Crystals that contain antimony and their calculated mean nearest-neighbour distance and formation energy

The following table holds 7 crystals that contain antimony. For each of them the mean nearest-neighbour distance and formation energy were calculated with SCAN, and the program used was VASP.

```
crystal        structure  mean nearest-neighbour distance (Å)  formation energy (eV/atom)
GaIn3Sb4           P-43m                                2.735                       −0.16
GaIn3SbAs3            Pm                                2.584                       −0.24
AlInSbN              R3m                                2.153                       −0.07
BaPd2SbP            P4mm                                2.683                       −0.81
In5Sb3As2          I-4m2                                2.733                       −0.21
InNiSb      half-Heusler                                2.678                       −0.21
In3Sb2P             Imm2                                2.648                       −0.20
```

Knowing the mean nearest-neighbour distance of a crystal in this table tells us little about its formation energy. Of all the crystals in the table, GaIn3Sb4 has the largest mean nearest-neighbour distance, 2.735 Å, and AlInSbN the smallest, 2.153 Å.

These calculations say nothing about whether each crystal can be made. Several are known only on paper.